## Calculated defect formation energy and density of states near the Fermi level for point defects in crystals that contain palladium

For 15 point defects in crystals that contain palladium, the defect formation energy and density of states near the Fermi level were calculated with PBE using CP2K. The results are collected in the following table.

```
crystal    crystal structure                                      defect  defect formation energy (eV)  DOS within 0.4 eV of the Fermi level (states/eV per atom)
LaPd5                 P6/mmm  Pd vacancy (6-fold site), cell of 35 atoms                         0.914                                                      0.732
PdPtBiSb                P3m1                Sb vacancy, cell of 35 atoms                         1.641                                                      0.531
Li3Al2Pd3               Pmm2            O interstitial, cell of 33 atoms                        -4.516                                                      0.363
Ba2PdO3                 Immm            O interstitial, cell of 31 atoms                        -0.132                                                      0.232
CrPdO2                  R-3m                Pd vacancy, cell of 27 atoms                         0.978                                                      0.417
Pd6Si2Ge                  P3            N interstitial, cell of 28 atoms                         2.323                                                      0.268
Pd3Pb2As                R-3m         Pd-on-Pb antisite, cell of 24 atoms                         0.087                                                      0.488
Ni3PdSi4              P2_1/m            O interstitial, cell of 33 atoms                         0.785                                                      0.322
NiPdSi2               P2_1/m           Pd interstitial, cell of 33 atoms                         0.417                                                      0.309
SrPd2            cubic Laves                Sr vacancy, cell of 23 atoms                        -0.293                                                      0.478
PdSe2                   Pa-3                Pd vacancy, cell of 23 atoms                         0.722                                                      0.575
Pd2PbAs2              P4/nmm                Pb vacancy, cell of 29 atoms                         0.859                                                      0.492
BaPd2            cubic Laves                Pd vacancy, cell of 23 atoms                         1.428                                                      0.368
ZnAl6Pd                 Pmmm            O interstitial, cell of 33 atoms                        -3.243                                                      0.342
SrPd2As2              P4/nmm  Pd vacancy (4-fold site), cell of 29 atoms                         0.947                                                      0.499
```

The crystals the Pd vacancy in LaPd5 and the O interstitial in Ba2PdO3 mark the two ends of the range in density of states near the Fermi level, with 0.732 states/eV per atom and 0.232 states/eV per atom, respectively. Comparing the columns for defect formation energy and density of states near the Fermi level reveals no consistent trend. The 3 crystals that contain silicon have a mean density of states near the Fermi level of 0.300 states/eV per atom, compared with 0.460 states/eV per atom for the remaining ones. Each defect is taken as neutral. The energies assume that atoms are exchanged with the pure elements.